# Calculated minimum direct gap, electron affinity and ionisation energy of films that contain magnesium

The following 8 films that contain magnesium were calculated with PBE, using CP2K 2026.2. For each crystal the table shows the minimum direct gap, electron affinity and ionisation energy. Before these calculations, the structures were relaxed with a different method, PBEsol.

| crystal | crystal structure | film | minimum direct gap (eV) | electron affinity (eV) | ionisation energy (eV) |
|---|---|---|---|---|---|
| MgS(001) | – | 10 Å, Mg at the surface | 3.3 | 3.10 | 5.942 |
| MgO(10-10) | wurtzite | 11.4 Å | 2.8 | 2.53 | 5.200 |
| MgZnO2(11-20) | R3m | 9.7 Å | 2.0 | 3.60 | 5.530 |
| Mg2CdO3(010) | Immm | 8.9 Å | 1.9 | 3.06 | 4.947 |
| MgTa2O6(001) | P4_2/mnm | 4.6 Å | 1.7 | 5.72 | 7.380 |
| Mg3ZnO4(11-20) | R-3m | 6.0 Å | 1.5 | 3.43 | 4.886 |
| Mg3NiC4(010) | Immm | 4.3 Å | 0.7 | 3.44 | 4.065 |
| CaLi4MgSi2(11-20) | R3m | 6.7 Å | 0.2 | 3.35 | 3.513 |

Looking at the minimum direct gap column, the largest value is 3.3 eV for MgS(001) and the smallest is 0.2 eV for CaLi4MgSi2(11-20). The minimum direct gap and the ionisation energy tend to go together in this table: a larger minimum direct gap usually comes with a higher ionisation energy. The trend does not hold for MgO(10-10) and MgTa2O6(001). The minimum direct gap is 2.8 eV for MgO(10-10) and 1.7 eV for MgTa2O6(001), while the ionisation energy is 5.200 eV and 7.380 eV respectively, so the ionisation energy of MgO(10-10) is lower.